Table of net spin moments per atom for crystals of three elements

This table collects the net spin moments per atom of 19 crystals of three elements. The values come from LDA (VWN) calculations carried out in FLEUR MaX-R8.1. Relaxation of the structures was done separately, with PBEsol, before the present calculations. The mean atomic mass follows directly from each formula and is not a calculated quantity.

| crystal | structure | mean atomic mass (u) | net moment per atom (μB) |
|---|---|---|---|
| ZnNiO2 | R-3m | 39.02 | 0.50 |
| Co7Cu2Ag3 | P3m1 | 71.94 | 0.94 |
| EuAg3Hg2 | Cmmm | 146.12 | 1.18 |
| Co3SiGe | Cmcm | 55.50 | 0.17 |
| MnCoP4 | P2/m | 39.63 | 0.00 |
| GdLuTe2 | R-3m | 146.85 | 1.70 |
| CaMn2Sb2 | P-3m1 | 78.69 | 1.13 |
| CoNiH2 | P4/mmm | 29.91 | 0.28 |
| NiAgRh6 | P-6m2 | 98.00 | 0.35 |
| MnCoNi6 | P4/mmm | 58.25 | 1.04 |
| MnCoP | Pnma | 48.28 | 0.93 |
| TaMnB4 | Pmmm | 46.52 | 0.00 |
| NaCrO2 | R-3m | 26.75 | 0.75 |
| Eu2TeS | P4/mmm | 115.90 | 3.48 |
| Co2NiAg | I4/mmm | 71.11 | 0.96 |
| Cr2CdSe4 | spinel | 76.04 | 0.85 |
| FeCo3S8 | R-3 | 40.76 | 0.16 |
| Co3NiH4 | Pm-3m | 29.94 | 0.42 |
| MnCoNi2 | F-43m | 57.81 | 1.24 |

A larger net spin moment per atom generally goes with a higher mean atomic mass. An exception is NaCrO2. With a larger net spin moment per atom than TaMnB4 (0.75 μB and 0.00 μB), it has the lower mean atomic mass (26.75 u and 46.52 u).